# Table of point defects in crystals that contain chlorine with computed maximum atomic spin moment and gap between filled and empty levels

Here we have 9 point defects in crystals that contain chlorine. Their maximum atomic spin moment and gap between filled and empty levels were computed with LDA, using VASP 6.6.1. Before these calculations, the crystal structures were relaxed with a different method, PBEsol.

| crystal | crystal structure | defect | max. spin moment of an atom (μB) | gap between filled and empty levels (eV) |
|---|---|---|---|---|
| WPCl | – | P-on-Cl antisite, sheet, cell of 36 atoms | 0.00 | 0.00 |
| NaCl | rock salt | Cl vacancy, cell of 31 atoms | 0.01 | 0.05 |
| PbClF | Pmmn | Cl vacancy, −2% biaxial strain in the (100) plane, cell of 23 atoms | 0.09 | 0.03 |
| Li5PS4Cl2 | Amm2 | 6.25% Bi | 0.35 | 0.03 |
| LiCl | Immm | Zn-doped, +1.5% biaxial strain in the (110) plane, cell of 54 atoms | 0.38 | 0.13 |
| TiCdCl6 | – | Nb-doped, sheet, cell of 32 atoms | 0.46 | 0.02 |
| K2PdCl4 | P4/mmm | Cl vacancy, +0.75% biaxial strain in the (001) plane, cell of 27 atoms | 0.57 | 0.30 |
| Cs2PtCl6 | Fm-3m | Pt vacancy, cell of 35 atoms | 0.62 | 0.48 |
| Cr3AlCl4O4 | – | O vacancy (next to 4 Cr), sheet, cell of 23 atoms | 2.81 | 0.39 |

If you compare crystals two at a time, the one with the larger gap between filled and empty levels mostly also has the larger maximum atomic spin moment. The tendency does not hold for the Cl vacancy in NaCl compared with Nb-doped TiCdCl6. Although the gap between filled and empty levels of the Cl vacancy in NaCl is larger, at 0.05 eV against 0.02 eV, its maximum atomic spin moment of 0.01 μB is smaller than the 0.46 μB of Nb-doped TiCdCl6. The gap between filled and empty levels runs from 0.00 eV for the P-on-Cl antisite in WPCl up to 0.48 eV for the Pt vacancy in Cs2PtCl6.